For 15 crystals that contain nitrogen, the table gives the minimum direct gaps as obtained from HSE06 calculations carried out with Quantum ESPRESSO. The atomic positions and cell shapes had already been relaxed with r2SCAN before the present calculations. No calculation enters the mean atomic mass. It follows from the formula of each crystal.

| crystal | mean atomic mass (u) | minimum direct gap (eV) |
|---|---|---|
| NbN (I4_1md) | 53.46 | 1.195 |
| TiZnN2 (P3m1) | 35.32 | 2.469 |
| AlN (rock salt) | 20.49 | 7.366 |
| Y3Sc2AlN6 (P2/m) | 38.97 | 1.226 |
| AlN (wurtzite) | 20.49 | 5.623 |
| ScN (rock salt) | 29.48 | 1.981 |
| Si2N2O (Cmc2_1) | 20.04 | 6.578 |
| Y3Sc2BN6 (P2/m) | 37.62 | 1.330 |
| MgMoN2 (P6_3/mmc) | 37.07 | 2.366 |
| MoN2 (P-6m2) | 41.32 | 1.879 |
| MgScNO (P4/mmm) | 24.82 | 1.979 |
| Sc3AlN4 (P2/m) | 27.23 | 1.267 |
| Ca3LiMgB3N6 (R-3m) | 19.14 | 3.811 |
| CaMoN2 (P6_3/mmc) | 41.01 | 1.715 |
| CuCSN (P6_3mc) | 30.41 | 3.613 |

On the whole, the mean atomic mass is lower where the minimum direct gap is larger. MgMoN2 and Sc3AlN4 show that the rule can fail. The minimum direct gap is larger for MgMoN2 (2.366 eV) than for Sc3AlN4 (1.267 eV), whereas the mean atomic mass is higher for MgMoN2 (37.07 u) than for Sc3AlN4 (27.23 u). The 5 crystals that contain scandium have a mean minimum direct gap of 1.557 eV, compared with 3.662 eV for the rest. The largest minimum direct gap in the table belongs to AlN (rock salt) (7.366 eV), the smallest to NbN (1.195 eV).